# Results for films that contain oxygen: electron affinity and band gap

The table lists the electron affinity and band gap of 6 films that contain oxygen, calculated with RPBE in GPAW 26.7.0. The geometries come from an earlier relaxation with LDA.

```
crystal,crystal structure,film,electron affinity (eV),band gap (eV)
Ta2O5(110),Cmmm,3.7 Å,3.750,2.8
Si2N2O(010),Cmc2_1,8.2 Å,3.233,3.1
TiO2(110),P4_2/mnm,12.9 Å,5.032,2.2
Ga2O3(100),–,"12 Å, Ga at the surface",4.491,2.5
AlGa3O6(100),–,"12 Å, Al at the surface",3.849,2.8
Ga3InO6(100),–,"12 Å, In at the surface",4.218,2.4
```

Where the electron affinity is larger, the band gap is mostly smaller. An exception is Ga2O3(100): its electron affinity is larger than that of Ga3InO6(100) (4.491 eV against 4.218 eV), yet its band gap is larger (2.5 eV against 2.4 eV).